## Maximum shift of a host atom and outward shift of the neighbours of point defects in crystals that contain niobium

I calculated the maximum shift of a host atom and outward shift of the neighbours of 6 point defects in crystals that contain niobium with SevenNet-0, using SevenNet 0.13.0, and the table lists the results.

| crystal | crystal structure | defect | max. shift of a host atom (Å) | mean outward shift of neighbours (Å) |
|---|---|---|---|---|
| Ta2NbN3 | P3 | Nb vacancy (3-fold site), cell of 35 atoms | 0.165 | 0.112 |
| TiNbH4 | R-3m | Nb-on-Ti antisite, cell of 24 atoms | 0.117 | 0.070 |
| NbN | NiAs type | Nb vacancy, cell of 35 atoms | 0.103 | 0.036 |
| Ta2NbC3 | P-3m1 | C vacancy (next to 6 Ta), cell of 23 atoms | 0.053 | 0.028 |
| NbMoN2 | Pmm2 | Nb-on-Mo antisite, cell of 32 atoms | 0.037 | 0.019 |
| Ti2NbSi2 | P4/mbm | Si vacancy, cell of 29 atoms | 0.059 | -0.018 |

I see a general tendency for the maximum shift of a host atom to be larger in crystals whose outward shift of the neighbours is larger. The maximum shift of a host atom of the C vacancy in Ta2NbC3 is smaller than that of the Si vacancy in Ti2NbSi2 (0.053 Å against 0.059 Å), even though the C vacancy in Ta2NbC3 has the larger outward shift of the neighbours (0.028 Å against -0.018 Å). No crystal here exceeds the maximum shift of a host atom of the Nb vacancy in Ta2NbN3, which is 0.165 Å, and none falls below that of the Nb-on-Mo antisite in NbMoN2, which is 0.037 Å.